Listed here are 9 crystals of space group Fm-3m with their lattice parameter a and minimum direct gap, all calculated at the MS2 level using VASP.

```
crystal,a (Å),minimum direct gap (eV)
Li6MgCl8,10.205,7.03
Li6MgI8,11.929,4.08
Sr2TaAlO6,7.784,3.83
Ba2ZrHfO6,8.354,3.63
Sr2NbAlO6,7.815,3.09
Tl2SnCl6,10.001,3.07
Cs2AgBiCl6,10.807,2.94
Cs2AgBiBr6,11.313,2.47
Sr2VAlO6,7.598,1.57
```

At the top end, Li6MgCl8 reaches a minimum direct gap of 7.03 eV, and at the bottom end Sr2VAlO6 has 1.57 eV. The values give no clear sign that lattice parameter a and minimum direct gap are connected in this set.